Density, mean nearest-neighbour distance and net spin moment per atom across crystals of four elements

For 9 crystals of four elements, the density, mean nearest-neighbour distance and net spin moment per atom were calculated with PBEsol, using GPAW. The results are collected in the table that follows.

```
crystal             density (g/cm³)  mean nearest-neighbour distance (Å)  net moment per atom (μB)
RbKCuBr4 (I-4m2)               3.29                               2.6727                       0.1
NbCoNiIr (Pmmm)               13.06                               2.6036                       0.2
Cr3Ag2TeS6 (P-62m)             5.76                               2.3486                       0.2
Sr2CrWO6 (Fm-3m)               7.14                               2.1062                       0.2
Sr2FeWO6 (Fm-3m)               6.88                               2.1091                       0.4
MnCoRu2Ge2 (P3m1)             10.00                               2.4925                       0.7
Fe3Rh3SiGe2 (P-6)              8.83                               2.4148                       0.9
BaCrTeS (Pmm2)                 5.22                               2.6703                       1.0
FeCoNiPt (Pmmm)               12.76                               2.5476                       1.4
```

Knowing the density of one of these crystals says little about its mean nearest-neighbour distance. The spread in mean nearest-neighbour distance is bounded by Sr2CrWO6, at 2.1062 Å, and RbKCuBr4, at 2.6727 Å.